None of the numbers in this table were measured. They are the volume per atom and density of 12 crystals that contain zirconium, computed with r2SCAN in VASP 6.6.1.

| crystal | volume per atom (Å³) | density (g/cm³) |
|---|---|---|
| ZrHf2TiO8 (Cmmm) | 12.0 | 7.2 |
| BaNaZrBiO6 (P4/nmm) | 14.5 | 6.4 |
| ZrRuPb2O6 (Fm-3m) | 13.3 | 8.8 |
| ZrAl2 (cubic Laves) | 17.6 | 4.6 |
| ZrHf3O8 (C222) | 14.0 | 7.5 |
| ZrTi2SnS8 (C2/m) | 21.9 | 3.5 |
| ZrTiS4 (P-4m2) | 19.6 | 3.8 |
| Zr3VN4 (Pm-3m) | 11.6 | 6.8 |
| ZrSi2 (Cmcm) | 16.8 | 4.9 |
| Mg2ZrSnO6 (I4/m) | 12.1 | 4.8 |
| ZrHfTi2S8 (C2/m) | 21.6 | 4.0 |
| ZrHfTi2Si4Ge4 (C2) | 16.0 | 6.6 |

- There is a general tendency in the table for a higher density to go along with a smaller volume per atom.
- The tendency does not hold everywhere. Compared with Zr3VN4, ZrRuPb2O6 has a higher density (8.8 g/cm³ against 6.8 g/cm³) but a larger volume per atom (13.3 Å³ against 11.6 Å³).
- The atoms of ZrRuPb2O6 occupy more space than those of Zr3VN4, yet ZrRuPb2O6 is still the denser crystal. This is because its atoms are heavier on average: 70.3 u for ZrRuPb2O6 against 47.6 u for Zr3VN4.
- Of the crystals in the table, 3 contain sulfur. Their mean volume per atom is 21.0 Å³, against 14.2 Å³ for the others.